**Work function and density of states near the Fermi level of films with (001) faces**

The work function and density of states near the Fermi level listed here for 9 films with (001) faces are calculated values (r2SCAN+rVV10, VASP). Structures were relaxed beforehand with PBE.

| crystal | crystal structure | film | work function (eV) | DOS within 0.2 eV of the Fermi level (states/eV per atom) |
|---|---|---|---|---|
| Zr2HfCN2(001) | Immm | 14.7 Å | 2.45 | 0.34 |
| PdGe(001) | – | 10 Å, Ge at the surface | 4.70 | 0.50 |
| Fe3Ni2(001) | C2/m | 16.5 Å | 4.56 | 0.80 |
| NiSi(001) | Pnma | 11.3 Å | 4.59 | 0.38 |
| RhRuO4(001) | P2_1/c | 10.3 Å | 5.61 | 0.46 |
| Nb3Mo4(001) | C2/m | 7.1 Å | 3.70 | 0.98 |
| NiCu4(001) | C2/m | 16.3 Å | 4.47 | 0.45 |
| MgPb(001) | C2/m | 10.7 Å | 3.92 | 0.44 |
| CaAg(001) | Cmcm | 7.0 Å | 3.34 | 0.52 |

The density of states near the Fermi level is highest for Nb3Mo4(001) (0.98 states/eV per atom) and lowest for Zr2HfCN2(001) (0.34 states/eV per atom). No pattern connecting work function and density of states near the Fermi level emerges from this table. Although Fe3Ni2(001) and NiSi(001) almost match in work function, at 4.56 eV and 4.59 eV, their densities of states near the Fermi level differ clearly, at 0.80 states/eV per atom and 0.38 states/eV per atom.